Density, maximum zone-centre phonon frequency without LO shift and minimum optical phonon frequency of crystals of space group P3m1

Below are 13 crystals of space group P3m1. For each, density, maximum zone-centre phonon frequency without LO shift and minimum optical phonon frequency were calculated with PBE, using VASP.

| crystal | density (g/cm³) | max. phonon at Γ, no LO shift (cm⁻¹) | min. optical phonon at Γ (cm⁻¹) |
|---|---|---|---|
| Cd2HgTe2Se | 6.129 | 155 | 22 |
| Cd2TeS | 5.154 | 242 | 33 |
| Sr3SiSe | 3.462 | 250 | 41 |
| LaInS3 | 4.155 | 258 | 11 |
| MnCdS2 | 3.988 | 290 | 51 |
| SiSn3 | 4.953 | 312 | 36 |
| ScAlAs2 | 3.508 | 318 | 51 |
| YGaP2 | 3.502 | 330 | 45 |
| Mg2Hg2SeS3 | 5.010 | 345 | 24 |
| MgZn3O4 | 4.782 | 571 | 73 |
| HfMoC | 11.171 | 612 | 124 |
| InBP2 | 4.241 | 692 | 79 |
| CaGaGeH | 4.251 | 1152 | 135 |

The minimum optical phonon frequency varies without clear relation to the density. Compare InBP2 and CaGaGeH. The density is 4.241 g/cm³ and 4.251 g/cm³, nearly equal. The minimum optical phonon frequency is 79 cm⁻¹ and 135 cm⁻¹, clearly different.

Compared with measurement, PBE usually overestimates volumes slightly. Densities are underestimated slightly as a result.